This table covers 13 crystals of space group Pmm2 that contain sulfur. For each of them it gives the lattice parameter a and Young's modulus. The values come from PET-OMAD-S calculations run in UPET 0.3.1.

```
crystal       a (Å)  Young's modulus (GPa)
LiScTeS       4.155                  81.96
ScAgTeS       4.166                  77.05
BeCdSeS       3.739                  76.01
ScAuTeS       4.123                  73.95
Zn6Te2SeS3    4.003                  71.72
PdPtS2        3.472                  61.03
Sr2VInS6      4.356                  50.52
HgSnTeS       4.342                  44.36
HgPbTeS       4.418                  41.93
Cd8Te6SeS     4.487                  37.00
CdHgTeS       4.367                  35.03
Cd2Hg2Te2SeS  4.412                  34.39
Mg2Hg2Te2SeS  4.389                  31.71
```

In most pairs of crystals, the one with the higher Young's modulus has the smaller lattice parameter a. LiScTeS does not fit this pattern when set beside PdPtS2. Its Young's modulus is higher, 81.96 GPa against 61.03 GPa. Its lattice parameter a is larger, 4.155 Å against 3.472 Å. The highest Young's modulus in the table belongs to LiScTeS, with 81.96 GPa. The lowest belongs to Mg2Hg2Te2SeS, with 31.71 GPa.